Below are 8 crystals of space group Amm2. We calculated their lattice parameter b, lattice parameter c and effective electron mass with LDA+U, using SIESTA. Note the difference: the mean atomic mass is not computed. It is fixed by the formula.

| crystal | b (Å) | c (Å) | electron mass (mₑ) | mean atomic mass (u) |
|---|---|---|---|---|
| Li8TiSnO8 | 7.987 | 7.2568 | 0.8 | 19.4 |
| Li8ZrSnO8 | 8.118 | 7.1912 | 0.7 | 21.9 |
| Li8SiSnO8 | 7.790 | 7.2395 | 0.7 | 18.4 |
| Li8GeSnO8 | 7.927 | 7.2381 | 0.6 | 20.8 |
| Li8SnPbO8 | 8.210 | 7.1367 | 0.5 | 28.3 |
| HfTiGe2O6 | 5.597 | 5.8527 | 0.5 | 46.8 |
| TiSnPb2O6 | 5.671 | 5.7388 | 0.5 | 67.7 |
| Ba2TiSnO6 | 5.717 | 5.7184 | 0.3 | 53.7 |

Crystals with a larger lattice parameter c tend to have a lower mean atomic mass. The trend is not strict. For Li8TiSnO8 the lattice parameter c is 7.2568 Å, for Li8SiSnO8 it is 7.2395 Å. So Li8TiSnO8 has the larger lattice parameter c. But the mean atomic mass of Li8TiSnO8 (19.4 u) is higher than that of Li8SiSnO8 (18.4 u). Ba2TiSnO6 has the smallest lattice parameter c of all entries. Li8TiSnO8 has the largest lattice parameter c.

These calculations do not show whether all of these crystals can be made. Some exist only on paper.